**Heat capacity at 300 K and volume per atom computed for crystals that contain titanium**

The following table gives calculated heat capacity at 300 K and volume per atom for 9 crystals that contain titanium. The calculations used PBEsol and were carried out with VASP 6.6.1.

```
crystal	structure	isobaric heat capacity at 300 K (J/(K·mol of atoms))	volume per atom (Å³)
Ti2VB6	R-3m	14.8	8.14
Mg3TiB8	P6/mmm	16.0	9.12
ScTi3N4	Pm-3m	18.7	9.71
TiB	rock salt	19.4	11.32
Ba2ZrTiO6	Fm-3m	21.0	13.51
TiTc	CsCl type	23.7	14.42
ScTiRu2	P4/mmm	23.6	14.92
TiGa	P4/mmm	24.0	15.08
ZrTi3	Cu3Au type	25.2	17.99
```

Of the crystals listed, ZrTi3 has the highest heat capacity at 300 K (25.2 J/(K·mol of atoms)) and Ti2VB6 the lowest (14.8 J/(K·mol of atoms)). Crystals with a higher heat capacity at 300 K tend to have a larger volume per atom as well, although the relation is not strict. One case that departs from this is TiTc, whose heat capacity at 300 K of 23.7 J/(K·mol of atoms) exceeds the 23.6 J/(K·mol of atoms) of ScTiRu2, while its volume per atom of 14.42 Å³ is smaller than the 14.92 Å³ of ScTiRu2.